Elastic constant C12 and elastic constant C33, computed for crystals of space group R-3m that contain antimony

Listed here are 13 crystals of space group R-3m that contain antimony with their elastic constant C12 and elastic constant C33. The values come from calculations with SevenNet-0, run in SevenNet.

```
crystal	C12 (GPa)	C33 (GPa)
K4NaCuSb2	15.99	35.4
KNa4CuSb2	17.96	20.9
Na5CuSb2	22.09	40.9
NaSbSe2	27.11	51.9
LiSbSe2	29.69	49.2
KSbO2	35.78	94.0
HgSbSe2	44.32	62.0
LiSbF4	47.29	40.0
AgSbF4	63.83	75.5
CuSbF4	85.80	101.8
CuSbSe2	86.45	89.5
NaPd4Sb2	89.59	58.8
CuSbS2	131.80	98.4
```

Crystals with a higher elastic constant C12 tend to have a higher elastic constant C33 as well. Compared with KSbO2, NaPd4Sb2 has a higher elastic constant C12, 89.59 GPa against 35.78 GPa. Even so, its elastic constant C33 of 58.8 GPa is lower than that of KSbO2, 94.0 GPa. Likewise, LiSbF4 has a higher elastic constant C12 than NaSbSe2 (47.29 GPa compared with 27.11 GPa), while its elastic constant C33 is lower, at 40.0 GPa against 51.9 GPa.